**Density, lattice parameter c and formation energy of crystals of space group P4mm that contain nitrogen**

We calculated density, lattice parameter c and formation energy for 7 crystals of space group P4mm that contain nitrogen with r2SCAN. GPAW was used for all runs. The results are listed below.

\begin{tabular}{lrrr}
\hline
crystal & density (g/cm³) & c (Å) & formation energy (eV/atom) \\
\hline
Zr2TaWN2 & 10.8 & 9.702 & -0.5437 \\
TaWMo2N2 & 13.3 & 7.795 & -0.5235 \\
YScIn2N4 & 6.8 & 9.263 & -0.9687 \\
Hf2TaWN2 & 14.4 & 9.552 & -0.5262 \\
ScAl2InN4 & 5.4 & 8.575 & -1.0806 \\
Ti2TaWN2 & 11.0 & 7.914 & -0.6062 \\
Y2ScInN4 & 6.1 & 9.419 & -1.4702 \\
\hline
\end{tabular}

Where the formation energy is higher, the density is mostly higher too. Zr2TaWN2 and Ti2TaWN2 go against this tendency. Zr2TaWN2 has the higher formation energy of the two (-0.5437 eV/atom against -0.6062 eV/atom). Yet its density is lower: 10.8 g/cm³ against 11.0 g/cm³. The highest formation energy is found for TaWMo2N2, with -0.5235 eV/atom. The lowest is found for Y2ScInN4, with -1.4702 eV/atom.